Below are 17 crystals that contain cobalt with their formation energy and mean nearest-neighbour distance. The values come from PET-OMat-S calculations in UPET.

| crystal | formation energy (eV/atom) | mean nearest-neighbour distance (Å) |
|---|---|---|
| Co2RhRu2 (R3m) | 0.1547 | 2.572 |
| FeCo2 (CdI2 type) | 0.0418 | 2.479 |
| VCoSi (Pnma) | -0.5946 | 2.332 |
| Co2NiRuSi8 (I4/mmm) | -0.3933 | 2.346 |
| Ga2CoCu (Heusler) | -0.1003 | 2.552 |
| CoPdSi (Amm2) | -0.4301 | 2.335 |
| CoNiIrSi6 (Imm2) | -0.4423 | 2.344 |
| Co3Pd (P4/mmm) | 0.0490 | 2.500 |
| CoRu3Si4 (Pm) | -0.5385 | 2.397 |
| LaZnCo2Ni2 (Ama2) | -0.1795 | 2.533 |
| TiCo2Mo (Heusler) | -0.0829 | 2.596 |
| VAlCoCu (P4mm) | -0.2184 | 2.495 |
| CoCu5Sn6 (P-3m1) | -0.0192 | 2.616 |
| TaCo4W (P-6m2) | -0.1054 | 2.465 |
| Fe2Co2NiPt (Amm2) | -0.0723 | 2.528 |
| ZrTi2CoSi4 (Pmm2) | -0.4671 | 2.457 |
| AlFeCo2 (Cmcm) | -0.3368 | 2.453 |

The extremes of formation energy are Co2RhRu2 with 0.1547 eV/atom and VCoSi with -0.5946 eV/atom. There is a general tendency for the mean nearest-neighbour distance to increase with the formation energy. FeCo2 and Ga2CoCu go against this: FeCo2 has the higher formation energy (0.0418 eV/atom against -0.1003 eV/atom), yet its mean nearest-neighbour distance is smaller (2.479 Å against 2.552 Å). The tendency also fails for Co3Pd and TiCo2Mo. Although Co3Pd has the higher formation energy of the two (0.0490 eV/atom, against -0.0829 eV/atom for TiCo2Mo), its mean nearest-neighbour distance is smaller: 2.500 Å as opposed to 2.596 Å. The mean formation energy is -0.4777 eV/atom over the 6 crystals that contain silicon and -0.0790 eV/atom over the remainder.